This table holds calculated values, not measured ones: the volume per atom and minimum direct gap of 9 crystals that contain silicon, obtained with TM in VASP.

| crystal | structure | volume per atom (Å³) | minimum direct gap (eV) |
|---|---|---|---|
| Si3GeO8 | Cmmm | 8.246 | 4.125 |
| SiC | wurtzite | 10.254 | 3.963 |
| GaSiCN | P3m1 | 10.741 | 2.983 |
| Hf3SiO8 | Immm | 11.252 | 2.718 |
| SiGe2SnO8 | Immm | 9.803 | 2.112 |
| TiSi3O8 | Cmmm | 8.527 | 1.838 |
| MgSiAs2 | I-42d | 23.099 | 1.127 |
| CaSiAs2 | I-42d | 23.195 | 1.097 |
| LuSiO | R-3m | 16.072 | 1.018 |

The largest minimum direct gap in the table belongs to Si3GeO8, at 4.125 eV, and the smallest to LuSiO, at 1.018 eV. Crystals with a larger volume per atom mostly have a smaller minimum direct gap. GaSiCN and TiSi3O8 go against this: with 10.741 Å³ against 8.527 Å³, GaSiCN has the larger volume per atom, while its minimum direct gap (2.983 eV) is larger than that of TiSi3O8 (1.838 eV).